The following table holds calculated formation energy, density and volume per atom for 18 crystals of space group R-3m that contain nitrogen. We run all calculations with PET-OMat-S in UPET.

```
crystal,formation energy (eV/atom),density (g/cm³),volume per atom (Å³)
In2TeN,0.2611,7.36,20.95
In2SeN,0.0752,7.16,18.71
In2SN,0.0218,6.55,17.48
ScGaIn2N4,-0.3258,7.01,11.86
TiCdN2,-0.5729,6.75,11.59
YInN2,-0.7808,6.95,13.84
Zr2Mo3N5,-0.8125,8.25,10.88
Y2CN,-0.8848,5.42,15.61
HfSi5N8,-0.9178,5.47,9.35
YSc2In2N5,-1.0093,6.23,12.74
Zr3Mo2N5,-1.1672,7.89,11.28
Hf3Mo2N5,-1.1858,11.95,11.08
Hf4C3N,-1.2597,12.86,12.34
Hf2Ta3N5,-1.2732,14.49,11.11
Zr2CN,-1.4175,6.86,12.61
Hf3TaN4,-1.5915,14.05,11.41
Zr3Hf3N8,-1.6746,8.10,13.48
Sc4AlN5,-1.7858,4.21,10.92
```

The density does not follow the formation energy in any clear way here. A mean density of 11.15 g/cm³ holds for the 6 crystals that contain hafnium, against 6.72 g/cm³ for the remaining ones. The table places Hf2Ta3N5 at one end of the density range, with 14.49 g/cm³, and Sc4AlN5 at the other, with 4.21 g/cm³. We see a steady rise of the density in the series In2SN 6.55 g/cm³, In2SeN 7.16 g/cm³, In2TeN 7.36 g/cm³, in which one element moves down its group.